**Computed Poisson's ratio and band gap across crystals of three elements**

This table covers 15 crystals of three elements. Their Poisson's ratio and band gap come from r2SCAN+D3(BJ) calculations run in VASP.

```json
[
  {"crystal": "Hg2SeS", "structure": "P-4m2", "Poisson's ratio": 0.404, "band gap (eV)": 0.0},
  {"crystal": "ZrPt2S6", "structure": "P-31m", "Poisson's ratio": 0.353, "band gap (eV)": 1.2},
  {"crystal": "CdSnAs2", "structure": "P-4m2", "Poisson's ratio": 0.314, "band gap (eV)": 0.0},
  {"crystal": "InAlSb2", "structure": "P3m1", "Poisson's ratio": 0.278, "band gap (eV)": 0.9},
  {"crystal": "GaInSb2", "structure": "P3m1", "Poisson's ratio": 0.275, "band gap (eV)": 0.0},
  {"crystal": "Mg3ICl5", "structure": "P31m", "Poisson's ratio": 0.273, "band gap (eV)": 5.5},
  {"crystal": "GaIn3S4", "structure": "Cm", "Poisson's ratio": 0.268, "band gap (eV)": 1.3},
  {"crystal": "CdAsSe3", "structure": "R-3", "Poisson's ratio": 0.263, "band gap (eV)": 1.3},
  {"crystal": "Mg3I5Cl", "structure": "P31m", "Poisson's ratio": 0.260, "band gap (eV)": 4.3},
  {"crystal": "HfPtS4", "structure": "P3m1", "Poisson's ratio": 0.247, "band gap (eV)": 1.0},
  {"crystal": "ZrSiS4", "structure": "P2/m", "Poisson's ratio": 0.241, "band gap (eV)": 0.0},
  {"crystal": "Ga3As2P", "structure": "Imm2", "Poisson's ratio": 0.236, "band gap (eV)": 1.5},
  {"crystal": "ZrSeS", "structure": "P-3m1", "Poisson's ratio": 0.221, "band gap (eV)": 0.6},
  {"crystal": "W3Se5S", "structure": "Cm", "Poisson's ratio": 0.219, "band gap (eV)": 1.1},
  {"crystal": "Sb2Te2Se3", "structure": "C2/m", "Poisson's ratio": 0.208, "band gap (eV)": 0.7}
]
```

The Poisson's ratio ranges from 0.208 for Sb2Te2Se3 to 0.404 for Hg2SeS. Sorting by the Poisson's ratio leaves the band gap without a clear pattern. Mg3ICl5 and GaIn3S4 have nearly the same Poisson's ratio, 0.273 and 0.268, but clearly different band gaps: 5.5 eV and 1.3 eV.